The table below lists the density of states near the Fermi level and net spin moment per atom of 11 crystals of space group P4/mmm that contain oxygen, calculated with LDA in GPAW 26.7.0. The geometries were not optimized with the present method. They had been relaxed with PBEsol in advance. The results say nothing about whether every crystal listed can be produced. Some of them are known only from calculations.

| crystal | DOS within 0.2 eV of the Fermi level (states/eV per atom) | net moment per atom (μB) |
|---|---|---|
| CdFeO2 | 0.6 | 0.7 |
| ZnFeO2 | 0.5 | 0.7 |
| MgFeO2 | 0.5 | 0.6 |
| Sr2MnFeO6 | 0.4 | 0.6 |
| MnFePb2O6 | 0.4 | 0.6 |
| SrZrFe2O6 | 0.6 | 0.4 |
| Sr2VMnO6 | 0.2 | 0.3 |
| La2AlFeO6 | 0.3 | 0.2 |
| Ba2TaVO6 | 0.3 | 0.1 |
| Ba2VSbO6 | 0.3 | 0.1 |
| Ba2NbVO6 | 0.3 | 0.0 |

Separating out the 3 crystals that contain barium gives a mean net spin moment per atom of 0.1 μB for this subset and 0.5 μB for the others. As a rule, though not without exceptions, a higher density of states near the Fermi level is accompanied by a larger net spin moment per atom. The trend does not hold for all pairs. The density of states near the Fermi level of Ba2TaVO6 is higher than that of Sr2VMnO6 (0.3 states/eV per atom against 0.2 states/eV per atom), but its net spin moment per atom is smaller (0.1 μB against 0.3 μB).